The longitudinal speed of sound and entropy at 298 K of 13 crystals that contain platinum are shown below. They were computed with UPET at the PET-OMAD-S level.

| crystal | structure | longitudinal speed of sound (km/s) | entropy at 298 K (J/(K·mol of atoms)) |
|---|---|---|---|
| Al2Pt | antifluorite | 4.896 | 28.8 |
| V3Pt | Pm-3n | 5.734 | 28.9 |
| Al3Pt | P-6m2 | 4.364 | 30.7 |
| AlCuPt | Imm2 | 4.638 | 33.0 |
| Al3Pt | Pm-3n | 5.101 | 33.3 |
| VPt2 | Immm | 4.913 | 33.9 |
| ScPtSb | half-Heusler | 4.353 | 35.2 |
| NbPt2 | Immm | 4.688 | 36.4 |
| PtGe2 | fluorite | 3.645 | 39.3 |
| AgPt | P-3m1 | 4.039 | 40.1 |
| InPt3 | Cu3Au type | 3.944 | 41.3 |
| AuPt | P4/mmm | 3.586 | 42.8 |
| In2Pt | antifluorite | 3.509 | 43.2 |

- Crystals with a higher longitudinal speed of sound mostly have a lower entropy at 298 K.
- VPt2 goes against this tendency when set beside Al3Pt (P-6m2). Its longitudinal speed of sound is higher (4.913 km/s against 4.364 km/s). Its entropy at 298 K is higher (33.9 J/(K·mol of atoms) against 30.7 J/(K·mol of atoms)).
- Of the crystals in the table, V3Pt has the highest longitudinal speed of sound, at 5.734 km/s. In2Pt has the lowest, at 3.509 km/s.